Calculated values of the density, band gap and mean nearest-neighbour distance are presented for 17 crystals that contain oxygen. The calculations were carried out with VASP at the HSE06 level.

| crystal | structure | density (g/cm³) | band gap (eV) | mean nearest-neighbour distance (Å) |
|---|---|---|---|---|
| Sr2CuAuO4 | C2/m | 6.838 | 2.58 | 2.09 |
| Be4SO3 | P-43m | 2.827 | 3.99 | 1.75 |
| AlO | I4/mmm | 2.804 | 3.70 | 1.92 |
| ZnSiO3 | R3c | 5.609 | 5.84 | 1.82 |
| CaPb2O5 | C2/c | 7.147 | 1.65 | 2.09 |
| GaHO2 | R-3m | 5.523 | 2.53 | 1.98 |
| ZrTi2GeO8 | Cmmm | 5.035 | 3.58 | 1.93 |
| BaNbNO2 | P4mm | 6.296 | 2.86 | 2.09 |
| Ba2ScRuO6 | Fm-3m | 6.415 | 1.90 | 2.15 |
| LiVO3 | R-3 | 3.630 | 4.17 | 1.78 |
| Mg4Se3O | Pm-3m | 4.043 | 2.49 | 2.62 |
| CaNbNO2 | P4mm | 4.354 | 3.35 | 2.00 |
| Zn5CdO6 | R32 | 6.082 | 2.17 | 2.00 |
| YCuO2 | R-3m | 4.995 | 3.98 | 1.94 |
| KTaO3 | R-3 | 5.788 | 6.12 | 2.08 |
| Ag2WO4 | spinel | 7.328 | 3.34 | 1.99 |
| SrGeTeO6 | P312 | 5.254 | 5.24 | 1.97 |

Values of the mean nearest-neighbour distance range from 1.75 Å for Be4SO3 to 2.62 Å for Mg4Se3O. A larger mean nearest-neighbour distance is, for the most part, accompanied by a smaller band gap. Comparing KTaO3 with ZrTi2GeO8 illustrates a departure from the trend. With a mean nearest-neighbour distance of 2.08 Å against 1.93 Å, KTaO3 might be expected to follow the pattern, yet its band gap of 6.12 eV is larger than the 3.58 eV found for ZrTi2GeO8. A further exception is found for BaNbNO2 and Zn5CdO6: BaNbNO2 has the larger mean nearest-neighbour distance of the two (2.09 Å against 2.00 Å), yet its band gap (2.86 eV) is larger than that of Zn5CdO6 (2.17 eV). Zn5CdO6 and SrGeTeO6 have nearly the same mean nearest-neighbour distance (2.00 Å and 1.97 Å) but clearly different values of the band gap (2.17 eV and 5.24 eV).